# Table of band gap, electronic permittivity and volume per atom for crystals that contain aluminium

For 10 crystals that contain aluminium the calculated band gap, electronic permittivity and volume per atom are given below. The calculations used PBE and were run in VASP.

```
crystal           band gap (eV)  electronic relative permittivity  volume per atom (Å³)
AlB2N3 (Imm2)              3.07                              4.78                 7.362
GaAlN2 (R-3m)              2.14                              6.47                 9.089
MgAlGaO4 (R3m)             2.77                              3.53                10.632
GaAlN2 (Pm)                2.74                              5.16                11.193
Al7InN8 (Pm)               2.52                              4.90                11.245
Ga3AlN4 (P-43m)            2.15                              5.60                11.478
ScAlGa2N4 (P3m1)           2.35                              5.95                12.190
Al4AsP3 (R3m)              1.35                              8.46                21.498
Al3GaAs2P2 (Pm)            1.49                              9.58                22.171
Al4As3P (Pmm2)             1.34                              9.20                22.827
```

- The highest electronic permittivity in the table belongs to Al3GaAs2P2 (9.58), the lowest to MgAlGaO4 (3.53).
- There is a tendency for the band gap to go down as the electronic permittivity goes up, with some exceptions.
- Compare AlB2N3 and MgAlGaO4: electronic permittivity 4.78 and 3.53, band gap 3.07 eV and 2.77 eV. Here the crystal with the higher electronic permittivity has the larger band gap, against the trend.
- Averaged over the 3 crystals that contain phosphorus, the electronic permittivity is 9.08. For the rest it is 5.20.

PBE usually gives volumes slightly larger than measured, and so densities that are slightly too low.